### Density of states near the Fermi level, formation energy and maximum zone-centre phonon frequency without LO shift of crystals of space group P4/mmm

This table reports calculated density of states near the Fermi level, formation energy and maximum zone-centre phonon frequency without LO shift for 9 crystals of space group P4/mmm. The calculations used PBE in the unnamed plane-wave code.

```
crystal    DOS within 0.2 eV of the Fermi level (states/eV per atom)  formation energy (eV/atom)  max. phonon at Γ, no LO shift (cm⁻¹)
MnFeW2                                                         1.099                        0.14                                   183
FeNi                                                           0.629                       -0.07                                   287
ZnNiCu2                                                        0.295                       -0.12                                   244
CoMoSi4                                                        0.361                       -0.28                                   420
Ru2SiGe                                                        0.171                       -0.40                                   267
NiSnPF                                                         1.077                       -0.47                                   353
Sr2NbPbO6                                                      0.086                       -2.24                                   699
Ba2TiRuO6                                                      0.375                       -2.43                                   602
Ba2ZrNbO6                                                      0.234                       -3.05                                   621
```

The formation energy ranges from -3.05 eV/atom for Ba2ZrNbO6 to 0.14 eV/atom for MnFeW2. A higher maximum zone-centre phonon frequency without LO shift generally goes with a lower formation energy in this set. FeNi and ZnNiCu2 run counter to this trend. The maximum zone-centre phonon frequency without LO shift is 287 cm⁻¹ for FeNi and 244 cm⁻¹ for ZnNiCu2, whereas the formation energy is -0.07 eV/atom and -0.12 eV/atom, so that the formation energy of FeNi is higher despite its higher maximum zone-centre phonon frequency without LO shift.